Crystals of space group R3m: mean nearest-neighbour distance and elastic constant C13

For 12 crystals of space group R3m, mean nearest-neighbour distance and elastic constant C13 were computed. The method was PET-OMAD-S, and the program was UPET 0.3.1. The table shows the results.

| crystal | mean nearest-neighbour distance (Å) | C13 (GPa) |
|---|---|---|
| ZnCd3HgTe5 | 2.7591 | 28.07 |
| Ge4TeSe3 | 2.6511 | 27.81 |
| Zn2Hg2Te3Se | 2.6393 | 30.89 |
| In5As4P | 2.6079 | 31.31 |
| GaInAs2 | 2.5018 | 31.39 |
| Si3Ge3Sn2 | 2.4553 | 35.60 |
| BePbTeS | 2.3609 | 19.94 |
| Ta2V2SiC3 | 2.1673 | 164.83 |
| ZnSnAsN | 2.1597 | 64.48 |
| BaTiO3 | 2.0522 | 36.87 |
| ZnGeN2 | 1.8726 | 82.06 |
| GaInB2N4 | 1.6934 | 111.96 |

Sorted by elastic constant C13, the crystals show a mostly falling mean nearest-neighbour distance. A crystal with a higher elastic constant C13 usually has a smaller mean nearest-neighbour distance. Zn2Hg2Te3Se does not follow this. Its elastic constant C13 is higher than that of BePbTeS, 30.89 GPa against 19.94 GPa. Yet its mean nearest-neighbour distance is larger: 2.6393 Å against 2.3609 Å.